The table below lists lattice parameter c, elastic constant C44 and elastic constant C33 for 6 crystals of space group I4/mcm. All values were calculated at the EAM level with LAMMPS.

```
crystal,c (Å),C44 (GPa),C33 (GPa)
Ta2Ag,5.32,65.8,260.64
Ta2Co,4.96,53.4,189.71
CoMo2,4.93,131.9,380.14
Ta2Ni,4.92,56.1,194.46
Al2Cu,4.91,60.1,237.36
NiMo2,4.90,131.2,375.34
```

The highest elastic constant C44 in the table belongs to CoMo2 (131.9 GPa), the lowest to Ta2Co (53.4 GPa). Sorted by elastic constant C33, the crystals fall in exactly the same order as sorted by elastic constant C44, without exception. Averaged over the 3 crystals that contain tantalum, the elastic constant C44 is 58.4 GPa, against 107.7 GPa for the remaining crystals.